**Crystals of space group P3m1 compared by volume per atom, minimum direct gap and density**

Unnamed-code calculations at the r2SCAN level gave the volume per atom, minimum direct gap and density of the 8 crystals of space group P3m1 listed here.

\begin{tabular}{lrrr}
\hline
crystal & volume per atom (Å³) & minimum direct gap (eV) & density (g/cm³) \\
\hline
BeCdHgSe3 & 24.9 & 0.647 & 6.202 \\
AlIn2N3 & 13.8 & 0.450 & 5.974 \\
Cd2TeS & 30.1 & 0.483 & 5.303 \\
KLaZnH6 & 11.2 & 2.055 & 4.106 \\
NaLiTe2 & 29.1 & 0.365 & 4.062 \\
Al3As2P & 22.1 & 2.751 & 3.281 \\
Al2InP3 & 22.2 & 2.421 & 3.264 \\
MgZnS2 & 21.1 & 3.046 & 3.022 \\
\hline
\end{tabular}

The highest density belongs to BeCdHgSe3, the lowest to MgZnS2. Crystals with a larger minimum direct gap mostly have a lower density. One exception: BeCdHgSe3 has a larger minimum direct gap than NaLiTe2 (0.647 eV against 0.365 eV), while its density is higher (6.202 g/cm³ against 4.062 g/cm³).